**Mean nearest-neighbour distance, surface energy and work function of films with (001) faces**

The table lists the mean nearest-neighbour distance, surface energy and work function of 7 films with (001) faces. All values were calculated with PBEsol in VASP.

\begin{tabular}{lrrrrr}
\hline
crystal & crystal structure & film & mean nearest-neighbour distance (Å) & surface energy (J/m²) & work function (eV) \\
\hline
Si2C3(001) & C2/m & 8.4 Å & 1.6472 & 1.220 & 5.362 \\
TiRu2(001) & I4\_1/amd & 5.9 Å & 2.6170 & 2.637 & 4.806 \\
CoB(001) & Pnma & 7.8 Å & 1.9055 & 3.600 & 5.168 \\
EuTe(001) & rock salt & 12.7 Å & 3.1534 & 0.411 & 3.113 \\
Ti2Ta2Nb2C3(001) & C2/m & 7.2 Å & 2.1120 & 2.670 & 4.583 \\
ZrSb(001) & P2\_13 & 5.6 Å & 2.9403 & 0.721 & 4.476 \\
WSi2(001) & I4/mmm & 11.7 Å & 2.5583 & 2.824 & 4.532 \\
\hline
\end{tabular}

The work function ranges from 3.113 eV for EuTe(001) to 5.362 eV for Si2C3(001). A tendency is seen between work function and mean nearest-neighbour distance. Where the work function is larger, the mean nearest-neighbour distance is mostly smaller. TiRu2(001) is an exception. Its work function is larger than that of Ti2Ta2Nb2C3(001) (4.806 eV against 4.583 eV). Yet its mean nearest-neighbour distance, 2.6170 Å, is larger than that of Ti2Ta2Nb2C3(001), 2.1120 Å.